### Crystals of space group P1: band gaps

This exercise uses 11 crystals of space group P1. Their band gaps come from calculations with PBEsol in VASP 6.6.1. Note the mean atomic mass column. It is taken from the formula, not from the calculations.

```
crystal        mean atomic mass (u)  band gap (eV)
Zn4PC4N7                       27.4           2.57
Si6Ge5C                        45.3           0.00
Si8Ge3Sn                       46.8           0.35
AlGaIn2N4                      47.8           0.53
Al3Ga2InAs2P4                  50.7           1.28
Ga2Ag2SeS3                     66.3           0.00
La8Se3S5O4                     78.6           2.09
Ge2Sn2TeSeS2                   81.7           0.32
In2Se2S                        83.9           1.09
ZrHf3SiCN2                     86.9           0.00
Zn12Te10SeS                    90.5           1.13
```

Sort the crystals by mean atomic mass. The band gap then rises and falls without a clear trend. The mean band gap is 0.12 eV for the 3 crystals that contain silicon. For the others it is 1.13 eV.